## Iron-doped crystals and their substitution energy, maximum atomic spin moment and maximum gap near the Fermi level

This table presents the substitution energy, maximum atomic spin moment and maximum gap near the Fermi level of 12 iron-doped crystals. The values were computed with r2SCAN+rVV10 using the unnamed code.

```
crystal    crystal structure                      defect  substitution energy (eV)  max. spin moment of an atom (μB)  max. gap near the Fermi level (eV)
BaLa2PdO5             P4/mbm  Fe-doped, cell of 36 atoms                     -0.91                             3.433                               1.336
CuInS2                 I-42d  Fe-doped, cell of 32 atoms                      0.65                             3.603                               0.271
GaCuSe2                I-42d  Fe-doped, cell of 32 atoms                      1.04                             3.606                               0.210
GaN                 wurtzite  Fe-doped, cell of 48 atoms                      1.67                             3.605                               1.938
Ge3N4                 P6_3/m  Fe-doped, cell of 42 atoms                      2.13                             3.059                               0.815
GeO2                P4_12_12  Fe-doped, cell of 24 atoms                      2.40                             3.073                               1.186
BaSi2                   Pnma  Fe-doped, cell of 48 atoms                      2.75                             2.974                               0.449
LiO                 P6_3/mmc  Fe-doped, cell of 72 atoms                      3.01                             3.378                               0.925
AlIn3N4                P-43m  Fe-doped, cell of 32 atoms                      3.30                             3.609                               0.354
MgVO3                   Cmcm  Fe-doped, cell of 40 atoms                      4.03                             3.696                               0.885
InSe                     R3m  Fe-doped, cell of 28 atoms                      4.16                             3.424                               0.613
Ta2O5                   Cmmm  Fe-doped, cell of 28 atoms                      8.43                             2.169                               0.588
```

The maximum gap near the Fermi level ranges from 0.210 eV for Fe-doped GaCuSe2 to 1.938 eV for Fe-doped GaN. Within this set, the maximum gap near the Fermi level does not follow the substitution energy in any recognizable way. A mean maximum gap near the Fermi level of 0.413 eV is found for the 3 entries that contain indium, against 0.926 eV for the rest of the table.

The defects are neutral, and their energies refer to atoms exchanged with the pure elements.